## Data brief: mean nearest-neighbour distance, elastic constant C44 and bulk modulus of crystals of space group I-4m2

This brief records the mean nearest-neighbour distance, elastic constant C44 and bulk modulus calculated for 9 crystals of space group I-4m2. All values came from PET-OMat-S calculations run in UPET.

```
crystal     mean nearest-neighbour distance (Å)  C44 (GPa)  bulk modulus (GPa)
Al2GaSb3                                   2.70         37                48.2
Al2GaSbAs2                                 2.53         43                57.0
Al2GaP3                                    2.38         61                79.5
Cd5Te2S3                                   2.67         21                44.3
Si5Ge                                      2.38         70                82.7
SrNiAgAs2                                  2.71         23                69.2
MgCd4S5                                    2.54         26                53.8
Mg4CdSe3S2                                 2.54         24                48.1
Al2GaAs3                                   2.48         51                64.2
```

The mean nearest-neighbour distance mostly fell as the elastic constant C44 rose across the table. Al2GaSb3 and Mg4CdSe3S2 went against this tendency. Al2GaSb3 had the higher elastic constant C44 (37 GPa against 24 GPa), yet its mean nearest-neighbour distance (2.70 Å) was larger than that of Mg4CdSe3S2 (2.54 Å).